Computed effective electron mass, formation energy and volume per atom of selected crystals of space group I-4m2

Listed here are 9 crystals of space group I-4m2 together with their effective electron mass, formation energy and volume per atom. The values come from PBE calculations run in GPAW 26.7.0.

```
crystal	electron mass (mₑ)	formation energy (eV/atom)	volume per atom (Å³)
B8Bi3SbAs4	0.288	0.426	16.9
Al2InSbAs2	0.054	-0.282	27.6
AlIn2As2P	0.040	-0.321	26.3
GeO2	0.544	-1.563	17.8
CsRb2KI2Br2	0.383	-1.718	49.2
HfGeO4	0.509	-2.443	12.7
LuScP2O8	3.279	-2.869	11.4
ScTaSi2O8	1.816	-2.881	10.7
HfTiSi2O8	3.512	-2.892	10.6
```

The largest effective electron mass in the table belongs to HfTiSi2O8, at 3.512 mₑ, and the smallest to AlIn2As2P, at 0.040 mₑ. On the whole, the formation energy and the effective electron mass move in opposite directions: a higher formation energy mostly goes with a smaller effective electron mass. One exception is B8Bi3SbAs4. Its formation energy of 0.426 eV/atom is higher than the -0.321 eV/atom of AlIn2As2P, but its effective electron mass, 0.288 mₑ, is larger than that of AlIn2As2P, 0.040 mₑ.